Below are the Poisson's ratio, volume per atom, transverse speed of sound and bulk modulus of 10 crystals that contain ruthenium. All values were calculated at the PET-OMat-S level with UPET.

| crystal | Poisson's ratio | volume per atom (Å³) | transverse speed of sound (km/s) | bulk modulus (GPa) |
|---|---|---|---|---|
| FeRu (P4/mmm) | 0.0941 | 12.223 | 3.5 | 118 |
| ZnRu3N (Pm-3m) | 0.2883 | 12.824 | 3.4 | 239 |
| Ni3Ru7 (Amm2) | 0.2904 | 12.978 | 3.4 | 262 |
| NiCuRu2 (R-3m) | 0.2953 | 12.759 | 3.1 | 219 |
| Nb2Ru9Mo (P4/mmm) | 0.2978 | 14.652 | 3.3 | 262 |
| Ti2Ru3W (P4/mmm) | 0.3023 | 14.720 | 3.1 | 236 |
| Pt3RuSi3Ge (Pm) | 0.3234 | 15.283 | 2.5 | 177 |
| AlCuRu (I4mm) | 0.3530 | 13.222 | 2.5 | 162 |
| CoNiIrRuSi8 (P2/m) | 0.3904 | 14.251 | 2.5 | 160 |
| ThRu2 (cubic Laves) | 0.4800 | 18.837 | 0.7 | 163 |

The largest volume per atom in the table belongs to ThRu2 (18.837 Å³), and the smallest to FeRu (12.223 Å³). The Poisson's ratio and the volume per atom broadly rise together. Crystals with a higher Poisson's ratio mostly also have a larger volume per atom. An exception is AlCuRu: its Poisson's ratio (0.3530) is higher than that of Nb2Ru9Mo (0.2978), yet its volume per atom (13.222 Å³) is smaller than that of Nb2Ru9Mo (14.652 Å³). CoNiIrRuSi8 and Ti2Ru3W form a further exception: CoNiIrRuSi8 has the higher Poisson's ratio (0.3904 against 0.3023), yet its volume per atom of 14.251 Å³ is smaller than the 14.720 Å³ of Ti2Ru3W.